I ran PBEsol calculations in VASP for 9 crystals of space group R-3 that contain oxygen. The table gives their birefringence, density, electronic permittivity and static permittivity.

```
crystal,"birefringence, extraordinary less ordinary index",density (g/cm³),electronic relative permittivity,static relative permittivity
Li8SnO6,0.02,3.4,3.31,11
Na2NbSbO6,0.01,5.1,4.70,33
Mg3TeO6,-0.02,4.4,3.34,9
ZrCdO3,-0.11,6.3,4.89,17
CaMgGe2O6,-0.12,4.1,3.27,9
Y2ScAlO6,-0.13,5.1,4.51,25
Li2MgC2O6,-0.17,2.6,2.70,8
SrTiO3,-0.22,4.7,4.70,17
MgCdC2O6,-0.23,4.1,3.12,8
```

ZrCdO3 has the highest density in the table, at 6.3 g/cm³. Li2MgC2O6 has the lowest, at 2.6 g/cm³. Crystals with a higher electronic permittivity mostly have a higher density as well. It is a tendency, not a strict rule. Against this, Li8SnO6 has a higher electronic permittivity than MgCdC2O6 (3.31 against 3.12). Its density, 3.4 g/cm³, is lower than that of MgCdC2O6, 4.1 g/cm³. The 4 crystals that contain magnesium have a mean density of 3.8 g/cm³. The others average 4.9 g/cm³.